**Computed volume per atom and density for a set of crystals that contain silicon**

Listed below are 12 crystals that contain silicon with their volume per atom and density. All values were computed with PBE using GPAW. Volumes calculated with PBE are usually slightly larger than measured ones. The densities are correspondingly slightly too low.

```
crystal      structure  volume per atom (Å³)  density (g/cm³)
Si7Ge               Cm                20.875              2.7
Si4GeC3             Pm                13.339              3.4
Si7GeC8             Pm                10.772              3.5
Si3Sn               P3                23.771              3.5
Si3GeC4            R3m                10.997              3.9
TiSi3O8           C2/m                 8.754              4.1
Si5Ge2PbC4        Pmm2                14.980              5.0
InAgSi2O6        I-42m                 9.532              6.5
Ta2NbSi6          C222                14.713              7.8
NbWSi2Ge2         Amm2                15.057              8.8
Zr4PdPt3Si4         Pm                16.558              9.8
Zr4Pt3RuSi4         Pm                16.451              9.8
```

Of the crystals listed, Si3Sn has the largest volume per atom (23.771 Å³) and TiSi3O8 the smallest (8.754 Å³). Sorting by volume per atom does not bring the values of density into any recognizable order. In g/cm³, the density is 1.6605 times the ratio of the mean atomic mass (in u) to the volume per atom (in Å³). The volume per atom of Si5Ge2PbC4, 14.980 Å³, is close to that of NbWSi2Ge2, 15.057 Å³. Their density differs markedly, 5.0 g/cm³ against 8.8 g/cm³.